**Crystals that contain oxygen and their calculated minimum optical phonon frequency, Young's modulus, elastic constant C33 and Poisson's ratio**

The table below lists the minimum optical phonon frequency, Young's modulus, elastic constant C33 and Poisson's ratio of 7 crystals that contain oxygen, all calculated with MACE-MPA-0 in MACE.

| crystal | structure | min. optical phonon at Γ (cm⁻¹) | Young's modulus (GPa) | C33 (GPa) | Poisson's ratio |
|---|---|---|---|---|---|
| Ba3Nb2PbO9 | P-3m1 | −103.30 | 116 | 128.77 | 0.29 |
| Sr2NbSnO6 | P4/m | 24.49 | 177 | 254.51 | 0.26 |
| RbLaSn2O6 | P4/mmm | 35.77 | 210 | 276.75 | 0.25 |
| CeAsO | P4/nmm | 75.79 | 148 | 214.28 | 0.22 |
| Sc2TiSbO6 | R3 | 94.23 | 124 | 178.72 | 0.35 |
| CaZnPt3O8 | R3m | 97.34 | 88 | 156.59 | 0.38 |
| Ba2AlSbO6 | P4/mmm | 104.05 | 218 | 171.40 | 0.23 |

If we compare two crystals, the one with the higher Poisson's ratio will in most cases have the lower Young's modulus. One exception: RbLaSn2O6 has a higher Poisson's ratio than CeAsO (0.25 against 0.22), while its Young's modulus is higher (210 GPa against 148 GPa). The Poisson's ratio is highest for CaZnPt3O8, at 0.38, and lowest for CeAsO, at 0.22. When you read the phonon frequencies below, look first for negative numbers. By convention these denote imaginary frequencies, which show that the structure in this form is not stable. Calculations of this kind do not tell us whether all of these crystals can actually be made. Some of them exist only on paper.